This table collects PBEsol results for the basal-plane product of resistivity and mean free path and Grüneisen parameter of 9 crystals of space group P-6m2. I performed the calculations with VASP.

| crystal | basal-plane product of resistivity and mean free path (×10⁻¹⁶ Ω m²) | Grüneisen parameter at 300 K |
|---|---|---|
| Al2CuAg | 9.5 | 2.338 |
| NiIrRu2 | 5.4 | 2.153 |
| Au2SnBi | 10.2 | 2.152 |
| Al3Ni | 9.7 | 1.930 |
| Ta2MoN3 | 10.8 | 1.777 |
| VWN2 | 8.6 | 1.692 |
| TaVN2 | 21.6 | 1.542 |
| NbVN2 | 19.8 | 1.512 |
| TiWN2 | 27.2 | 1.473 |

At the upper end of the Grüneisen parameter values lies Al2CuAg with 2.338. At the lower end lies TiWN2 with 1.473. Crystals with a larger basal-plane product of resistivity and mean free path tend to have a smaller Grüneisen parameter.

An exception is found for Au2SnBi and VWN2: the basal-plane product of resistivity and mean free path of Au2SnBi is larger (10.2 ×10⁻¹⁶ Ω m² against 8.6 ×10⁻¹⁶ Ω m²), yet its Grüneisen parameter is larger (2.152 against 1.692). The mean Grüneisen parameter is 1.599 for the 5 crystals that contain nitrogen and 2.143 for those that do not.